Films that contain zirconium: density of states near the Fermi level and work function

This table gives calculated values of the density of states near the Fermi level and work function for 7 films that contain zirconium. The calculations used HSE06 as implemented in the unnamed code. All structures used here had previously been relaxed with r2SCAN.

\begin{tabular}{lrrrr}
\hline
crystal & crystal structure & film & DOS within 0.2 eV of the Fermi level (states/eV per atom) & work function (eV) \\
\hline
Zr2Sb(100) & I4/mmm & 4.1 Å & 0.982 & 3.6 \\
Zr2WSi2(100) & P4/mbm & 10.0 Å & 0.641 & 3.9 \\
ZrNi2Si2(100) & I4/mmm & 7.5 Å & 0.538 & 4.6 \\
Zr3Ti3SiGe2(10-10) & P-62m & 12.1 Å & 0.526 & 3.5 \\
ZrAg5(110) & P4/mmm & 6.2 Å & 0.383 & 4.0 \\
Zr3O2(10-11) & R-3c & 11.5 Å & 0.362 & 2.8 \\
ZrPd7As2(100) & I4/mmm & 8.1 Å & 0.340 & 4.5 \\
\hline
\end{tabular}

Among these crystals, the density of states near the Fermi level is highest for Zr2Sb(100) and lowest for ZrPd7As2(100), at 0.982 states/eV per atom and 0.340 states/eV per atom respectively. In this table, the work function and the density of states near the Fermi level show no clear relation to each other.